## Calculated defect formation energy and outward shift of the neighbours for point defects in crystals that contain nitrogen

Below are 11 point defects in crystals that contain nitrogen, each with its defect formation energy and outward shift of the neighbours as calculated with PET-OMat-S in UPET.

| crystal | crystal structure | defect | defect formation energy (eV) | mean outward shift of neighbours (Å) |
|---|---|---|---|---|
| Sc3InN4 | Pm-3m | Sc vacancy, cell of 31 atoms | 8.6 | 0.143 |
| AlGa6InN8 | P-42m | Ga vacancy (site 1 of 3), cell of 31 atoms | 6.9 | 0.278 |
| Si2GeN4 | Cc | N-on-Ge antisite, cell of 28 atoms | 6.8 | −0.067 |
| AlIn2N3 | P3m1 | In vacancy (site 2 of 4), cell of 35 atoms | 5.8 | 0.150 |
| Mg2SiSnN4 | I-4 | Mg-on-Si antisite, cell of 32 atoms | 5.5 | 0.266 |
| ZrN | NiAs type | Zr vacancy, +1.5% biaxial strain in the (0001) plane, cell of 35 atoms | 4.0 | 0.121 |
| ZrHfN2 | P-6m2 | Hf vacancy, cell of 35 atoms | 3.7 | 0.122 |
| Ta4CN | P-3m1 | N vacancy, cell of 23 atoms | 2.5 | −0.007 |
| WMoN2 | P3m1 | N vacancy (next to 1 Mo and 3 W), cell of 35 atoms | 1.5 | −0.108 |
| ZrMoN2 | P-6m2 | N vacancy, −0.5% biaxial strain in the (0001) plane, cell of 35 atoms | 0.8 | −0.013 |
| SiGe5N8 | I-4 | Si-on-Ge antisite (site 1 of 2), cell of 28 atoms | −2.3 | −0.096 |

The outward shift of the neighbours ranges from −0.108 Å for the N vacancy in WMoN2 up to 0.278 Å for the Ga vacancy in AlGa6InN8. Crystals with a larger outward shift of the neighbours mostly have a higher defect formation energy too. The N-on-Ge antisite in Si2GeN4 and the Hf vacancy in ZrHfN2 are one counterexample. The outward shift of the neighbours of the Hf vacancy in ZrHfN2 (0.122 Å) is larger than that of the N-on-Ge antisite in Si2GeN4 (−0.067 Å), but the defect formation energy of the Hf vacancy in ZrHfN2 (3.7 eV) is lower than that of the N-on-Ge antisite in Si2GeN4 (6.8 eV). A further exception is the Mg-on-Si antisite in Mg2SiSnN4 compared with the Sc vacancy in Sc3InN4. By outward shift of the neighbours, the Mg-on-Si antisite in Mg2SiSnN4 comes out ahead with 0.266 Å against 0.143 Å. Its defect formation energy is nonetheless lower, 5.5 eV against 8.6 eV. Of the crystals here, 3 contain indium. The outward shift of the neighbours averages 0.190 Å among them and 0.027 Å among the rest. These are neutral defects. Atoms removed or added are exchanged with the pure elements.